**Results for crystals of space group P-6m2 that contain silver: elastic constant C11, Young's modulus, minimum optical phonon frequency and mean nearest-neighbour distance**

The values in this table were calculated, not taken from elsewhere: elastic constant C11, Young's modulus, minimum optical phonon frequency and mean nearest-neighbour distance for 12 crystals of space group P-6m2 that contain silver, from PET-MAD-S 1.6 runs in UPET 0.3.1.

| crystal | C11 (GPa) | Young's modulus (GPa) | min. optical phonon at Γ (cm⁻¹) | mean nearest-neighbour distance (Å) |
|---|---|---|---|---|
| Sc2TiAgN4 | 214.96 | 114.8 | 93.39 | 2.06 |
| Sc2AgGeN4 | 181.35 | 106.8 | 90.55 | 2.04 |
| Sc2AgSnN4 | 196.55 | 122.6 | 89.32 | 2.14 |
| TiAl2Ag | 144.85 | 128.7 | 82.18 | 2.79 |
| InAg2Sb | 71.42 | 25.0 | 60.57 | 2.83 |
| InAg2Sn | 70.18 | 25.6 | 40.76 | 2.96 |
| Sr2Ag2SbAs | 111.80 | 75.2 | 40.00 | 2.92 |
| GaAg2Sn | 79.38 | 21.5 | 39.12 | 2.84 |
| In3Cd2Ag3 | 74.22 | 42.6 | 37.26 | 2.97 |
| Ag2SnBi | 66.22 | 10.7 | 28.79 | 3.00 |
| Ba2Ag2SeC | 72.67 | 27.7 | 26.40 | 2.75 |
| Ba2Ag2CS | 80.43 | 33.0 | -213.10 | 2.71 |

Crystals with a higher elastic constant C11 mostly had a higher Young's modulus as well. This did not hold for Sc2TiAgN4 compared with TiAl2Ag. With a higher elastic constant C11 of 214.96 GPa against 144.85 GPa, Sc2TiAgN4 still had a lower Young's modulus, 114.8 GPa against 128.7 GPa. Averaged over the 3 crystals that contain scandium, the elastic constant C11 was 197.62 GPa. For the others the mean was 85.69 GPa. The lowest elastic constant C11 belonged to Ag2SnBi (66.22 GPa) and the highest elastic constant C11 to Sc2TiAgN4 (214.96 GPa).

The table of phonon frequencies used negative values to mark imaginary frequencies. A structure with one of these was not stable as it stood.